The densities of states near the Fermi level of 11 crystals that contain copper were computed at the r2SCAN level with VASP. The table below collects the results. These calculations started from structures that had already been relaxed with PBEsol. The mean atomic mass was not a result of the calculations. It followed directly from the formula.

| crystal | structure | mean atomic mass (u) | DOS within 0.2 eV of the Fermi level (states/eV per atom) |
|---|---|---|---|
| Cu3AuSn4 | C2/m | 107.81 | 0.30 |
| Al5Cu | Amm2 | 33.08 | 0.37 |
| Al2CuAg | P3m1 | 56.34 | 0.25 |
| CuAgPtSn | F-43m | 121.30 | 0.30 |
| NiCu | Cmmm | 61.12 | 0.87 |
| NiCu4Ag2 | I4mm | 75.52 | 0.34 |
| CuIrSbAs | P3m1 | 113.11 | 0.63 |
| Ca2FeCuO4 | P4/mmm | 32.94 | 0.13 |
| Al3Cu2Ir | P4/mmm | 66.71 | 0.32 |
| InCuO | Cmme | 64.79 | 0.11 |
| Al2CoCu | R3m | 44.11 | 0.38 |

In these results, density of states near the Fermi level and mean atomic mass did not appear to be related in any clear way. NiCu had the highest density of states near the Fermi level in the table (0.87 states/eV per atom), and InCuO had the lowest density of states near the Fermi level (0.11 states/eV per atom).